The elastic constant C11, density and Debye temperature shown here for 15 crystals that contain fluorine come from SevenNet-0 calculations run in SevenNet 0.13.0.

| crystal | C11 (GPa) | density (g/cm³) | elastic Debye temperature (K) |
|---|---|---|---|
| AgHF2 (R-3m) | 37 | 4.2 | 127.0 |
| TiTl2F6 (P-3m1) | 38 | 6.0 | 138.7 |
| BaReF6 (R-3m) | 59 | 5.9 | 185.6 |
| ThCs2F6 (P-62m) | 64 | 5.6 | 204.8 |
| Sr2SbF (P4/mmm) | 58 | 4.4 | 206.6 |
| K2TiF6 (P-3m1) | 52 | 2.8 | 237.4 |
| ThK2F6 (P-62m) | 62 | 4.7 | 250.5 |
| Ca2SbF (P4/mmm) | 65 | 3.6 | 265.0 |
| KPdF3 (cubic perovskite) | 100 | 4.2 | 269.9 |
| RbCdF3 (cubic perovskite) | 99 | 4.6 | 276.9 |
| Zn2SnF6 (P-62m) | 99 | 4.6 | 287.3 |
| KCdF3 (cubic perovskite) | 102 | 3.9 | 289.5 |
| Li4NiF7 (F-43m) | 53 | 2.4 | 311.1 |
| Ca3PbF8 (Pm-3m) | 132 | 4.5 | 353.3 |
| CaHfO2F2 (R3m) | 216 | 6.4 | 428.0 |

With 428.0 K, CaHfO2F2 has the highest Debye temperature listed, while AgHF2 has the lowest at 127.0 K. Crystals with a higher Debye temperature mostly have a higher elastic constant C11 as well. Not every pair follows this. For Li4NiF7, the Debye temperature is higher than for Ca2SbF (311.1 K against 265.0 K), but the elastic constant C11 is lower (53 GPa against 65 GPa). Debye temperature averages 348.8 K among the 3 crystals that contain calcium and 232.1 K among the others.